Each row is one of 7 crystals of three elements, with its degree of spin polarisation near the Fermi level, density of states near the Fermi level and net spin moment per atom as calculated with RPBE in the unnamed code. Before any of these calculations, the crystal structures had been relaxed with PBEsol, which is another method.

| crystal | structure | degree of spin polarisation (%) | DOS within 0.2 eV of the Fermi level (states/eV per atom) | net moment per atom (μB) |
|---|---|---|---|---|
| MnNi2Pt | Cmmm | 9.11 | 0.8 | 1.287 |
| Fe2NiRu | P4/mmm | 11.64 | 1.2 | 1.317 |
| LaMnZn2 | P4/mmm | 12.94 | 0.8 | 0.823 |
| FeNi2Pt | Cmmm | 61.43 | 1.0 | 1.125 |
| CoNi2Pt | Cmmm | 69.75 | 1.3 | 0.852 |
| MnCrF4 | Cmmm | 100.00 | 0.3 | 0.167 |
| MnCuF4 | Cmmm | 100.00 | 0.4 | 0.667 |

If we look down the net spin moment per atom column, Fe2NiRu has the largest net spin moment per atom, 1.317 μB, while MnCrF4 has the smallest net spin moment per atom, 0.167 μB. Most of the time, the crystal with the higher degree of spin polarisation near the Fermi level is the one with the smaller net spin moment per atom. Not every pair fits. With 11.64 %, Fe2NiRu has a higher degree of spin polarisation near the Fermi level than MnNi2Pt (9.11 %), and still its net spin moment per atom of 1.317 μB is larger than that of MnNi2Pt, 1.287 μB. Here's one grouping: 4 crystals that contain nickel, with a mean net spin moment per atom of 1.145 μB, and the others, with a mean of 0.552 μB.